## Density of states near the Fermi level and net spin moment per atom of crystals that contain ruthenium

The table below lists the density of states near the Fermi level and net spin moment per atom of 12 crystals that contain ruthenium, which we calculate with WC in GPAW 26.7.0. We take the structures from an earlier relaxation with PBEsol.

```
crystal	structure	DOS within 0.2 eV of the Fermi level (states/eV per atom)	net moment per atom (μB)
Al3CoPtRu	P4mm	0.33	0.0
HfRuSn2O6	P4/mmm	0.40	0.1
ScRuBi2O6	R3	0.43	0.1
LaRuBi2O6	R3	0.47	0.1
RuSnPb2O6	C2/m	0.45	0.2
Sr2RuSnO6	C2/m	0.49	0.2
Ba2RuSnO6	Fm-3m	0.45	0.2
Co3NiPtRu5	P4mm	1.29	0.3
CoNiPt4Ru2	R-3m	1.52	0.4
Co3PtRu2Si3	Amm2	0.99	0.5
Co3Rh3Ru2	P3m1	1.25	0.7
FeRu2Sn	Heusler	0.64	1.0
```

Crystals with a higher density of states near the Fermi level mostly have a larger net spin moment per atom as well. The tendency does not hold for Co3NiPtRu5 and FeRu2Sn. With 1.29 states/eV per atom against 0.64 states/eV per atom, Co3NiPtRu5 has the higher density of states near the Fermi level, yet its net spin moment per atom (0.3 μB) is smaller than that of FeRu2Sn (1.0 μB). A further case is CoNiPt4Ru2, which has a higher density of states near the Fermi level than Co3Rh3Ru2 (1.52 states/eV per atom and 1.25 states/eV per atom) but a net spin moment per atom that is smaller than the one for Co3Rh3Ru2 (0.4 μB versus 0.7 μB). Averaging the net spin moment per atom gives 0.2 μB over the 6 crystals that contain oxygen and 0.5 μB over the others. The table places FeRu2Sn at one end of the net spin moment per atom range, with 1.0 μB, and Al3CoPtRu at the other, with 0.0 μB.